Here we have calculated the defect formation energy and maximum gap near the Fermi level for 13 copper vacancies, using PBEsol as the method and VASP 6.6.1 as the program, and collected the results in a table.

```
crystal     crystal structure                                                                 defect  defect formation energy (eV)  max. gap near the Fermi level (eV)
NaCuSe                 P4/nmm                                           Cu vacancy, cell of 23 atoms                          -0.1                                0.27
KCu3S2                   C2/m                            Cu vacancy (10-fold site), cell of 35 atoms                           0.2                                0.60
AlGaCu2Se4                I-4                             Cu vacancy (site 2 of 2), cell of 39 atoms                           0.4                                0.74
Cu2O                 P4_2/nnm  Cu vacancy, +0.8% biaxial strain in the (001) plane, cell of 23 atoms                           0.5                                0.57
Zn2InCuSe4              I-42m                                           Cu vacancy, cell of 31 atoms                           0.7                                0.57
Cu7AgO4                  C2/m                             Cu vacancy (site 4 of 4), cell of 35 atoms                           0.7                                0.51
VCu3Se4                 P-43m                                           Cu vacancy, cell of 31 atoms                           1.1                                0.78
GaCuO2               P6_3/mmc                                           Cu vacancy, cell of 31 atoms                           1.2                                1.36
ScIn2Cu3O6               C2/m                             Cu vacancy (site 1 of 2), cell of 35 atoms                           1.2                                1.08
SrLuCuS3                 Cmcm                                           Cu vacancy, cell of 35 atoms                           1.2                                1.29
AlInCu2O4                R-3m                                           Cu vacancy, cell of 31 atoms                           1.2                                1.09
Na3CuO2                  Ibam                                           Cu vacancy, cell of 23 atoms                           1.5                                1.62
Na2Cu2TeO6               C2/m                                           Cu vacancy, cell of 32 atoms                           1.6                                0.81
```

As a rule of thumb for this table, a larger maximum gap near the Fermi level mostly comes with a higher defect formation energy, even if not every pair of crystals follows it. We should not expect the rule to hold for every pair. For the Cu vacancy in GaCuO2 and the Cu vacancy in Na2Cu2TeO6, the maximum gap near the Fermi level values are 1.36 eV and 0.81 eV, so the Cu vacancy in GaCuO2 has the larger one, but the defect formation energy values are 1.2 eV and 1.6 eV, and the defect formation energy of the Cu vacancy in GaCuO2 is lower. A second exception comes from the Cu vacancy in KCu3S2 and the Cu vacancy in Cu7AgO4. Of the two, the Cu vacancy in KCu3S2 has the larger maximum gap near the Fermi level, 0.60 eV against 0.51 eV, yet its defect formation energy of 0.2 eV is lower than the 0.7 eV of the Cu vacancy in Cu7AgO4. Averaged over the 4 crystals that contain selenium, the maximum gap near the Fermi level is 0.59 eV. For all the other crystals, the average is 0.99 eV.